Overview of surface energy and mean nearest-neighbour distance for films with (100) faces

For 10 films with (100) faces, the table lists surface energy and mean nearest-neighbour distance. These are calculated values, obtained with PET-MAD-S 1.6 in UPET.

| crystal | crystal structure | film | surface energy (J/m²) | mean nearest-neighbour distance (Å) |
|---|---|---|---|---|
| Ta2CN(100) | Imm2 | 6.0 Å | 3.27 | 2.1040 |
| Sc5AlN6(100) | C2/m | 13.2 Å | 1.32 | 2.1545 |
| HfTiO4(100) | C2/m | 5.0 Å | 1.22 | 1.9423 |
| LaAl4(100) | I4/mmm | 4.3 Å | 1.06 | 2.7435 |
| LaCu2Sn2(100) | P4/nmm | 4.5 Å | 0.97 | 2.7011 |
| LaYSi(100) | I4/mmm | 8.9 Å | 0.97 | 2.9971 |
| CaPd2As2(100) | I4/mmm | 6.4 Å | 0.85 | 2.5818 |
| AlGa4P5(100) | Imm2 | 3.9 Å | 0.74 | 2.2873 |
| BaClF(100) | P4/nmm | 8.7 Å | 0.49 | 2.7497 |
| InSb(100) | I-4m2 | 5.8 Å | 0.25 | 3.0444 |

Broadly, the larger the mean nearest-neighbour distance, the lower the surface energy, though the rule is not strict. LaAl4(100) has a larger mean nearest-neighbour distance than AlGa4P5(100) (2.7435 Å against 2.2873 Å), but its surface energy, 1.06 J/m², is higher than that of AlGa4P5(100), 0.74 J/m². The mean nearest-neighbour distance ranges from 1.9423 Å for HfTiO4(100) up to 3.0444 Å for InSb(100).